We calculated the density and volume per atom of 7 crystals of space group P2_1/m with LDA, using VASP 6.6.1, and list them in the following table.

```
crystal	density (g/cm³)	volume per atom (Å³)
Ga	6.7	17.4
AlAu	11.3	16.5
CaSb2	6.0	26.3
ZrSe3	6.2	22.1
MoTe2	8.1	24.0
TiNi	6.9	12.9
HfTe3	8.6	27.1
```

The table shows no clear relation between volume per atom and density. Density follows from two quantities: the mean atomic mass and the volume per atom. Their ratio, in u per Å³, becomes g/cm³ when multiplied by 1.6605. Values of density range from 6.0 g/cm³ for CaSb2 to 11.3 g/cm³ for AlAu.